## Crystals that contain cobalt compared by formation energy, mean nearest-neighbour distance and maximum atomic spin moment

The values of formation energy, mean nearest-neighbour distance and maximum atomic spin moment in this table are calculated, not measured. They come from PBE runs in VASP for 8 crystals that contain cobalt. The mean atomic mass needs no calculation. The formula fixes it.

| crystal | structure | formation energy (eV/atom) | mean atomic mass (u) | mean nearest-neighbour distance (Å) | max. spin moment of an atom (μB) |
|---|---|---|---|---|---|
| TiCo2Ag | P-6m2 | 0.17 | 68 | 2.545 | 0.7 |
| Fe3Co3S8 | R-3m | −0.42 | 43 | 2.163 | 1.5 |
| Sr2Cd5Co5 | P-6m2 | 0.13 | 86 | 2.660 | 1.6 |
| CoNiCu | I4mm | 0.06 | 60 | 2.465 | 1.7 |
| Co2AgRh | P3m1 | 0.19 | 82 | 2.524 | 1.8 |
| Fe2CoPd | Pmmm | 0.01 | 69 | 2.536 | 2.8 |
| CrFe2CoNi8 | P4/mmm | −0.04 | 58 | 2.487 | 2.9 |
| Mn2Co3Pt3 | P-4m2 | −0.15 | 109 | 2.602 | 3.4 |

In this table, the mean atomic mass tends to be higher where the mean nearest-neighbour distance is larger. TiCo2Ag and Co2AgRh do not fit the tendency. The mean nearest-neighbour distance is 2.545 Å for TiCo2Ag and 2.524 Å for Co2AgRh. The mean atomic mass is 68 u for TiCo2Ag and 82 u for Co2AgRh, so the mean atomic mass of TiCo2Ag is lower. The mean nearest-neighbour distance ranges from 2.163 Å for Fe3Co3S8 to 2.660 Å for Sr2Cd5Co5.